Exercise: elastic constant C44, mean nearest-neighbour distance and Poisson's ratio for a set of crystals that contain nitrogen

The table below listed the elastic constant C44, mean nearest-neighbour distance and Poisson's ratio of 8 crystals that contain nitrogen, all calculated with SevenNet-l3i5 in SevenNet 0.13.0.

| crystal | structure | C44 (GPa) | mean nearest-neighbour distance (Å) | Poisson's ratio |
|---|---|---|---|---|
| Ti3NbN4 | P4/mmm | 92 | 2.12 | 0.3243 |
| Ta3Al3N8 | P-6 | 37 | 1.88 | 0.3783 |
| ZrHf4CN4 | R3m | 148 | 2.26 | 0.2854 |
| Nb5C2N3 | R-3m | 131 | 2.21 | 0.3238 |
| CdSiN2 | P3m1 | 44 | 1.84 | 0.3222 |
| ScIn3N4 | P3m1 | 43 | 2.15 | 0.3339 |
| ZrHfN2 | P4/mmm | 94 | 2.29 | 0.2950 |
| GaN | rock salt | 166 | 2.14 | 0.2927 |

The highest Poisson's ratio in the table belonged to Ta3Al3N8, at 0.3783, while ZrHf4CN4 had the lowest Poisson's ratio, at 0.2854. When the crystals were compared by elastic constant C44 and by Poisson's ratio, a higher elastic constant C44 was mostly matched by a lower Poisson's ratio. For Ti3NbN4 compared with CdSiN2, the tendency was reversed. The elastic constant C44 was 92 GPa against 44 GPa, while the Poisson's ratio was 0.3243 against 0.3222, so Ti3NbN4 had the higher elastic constant C44 and still the higher Poisson's ratio.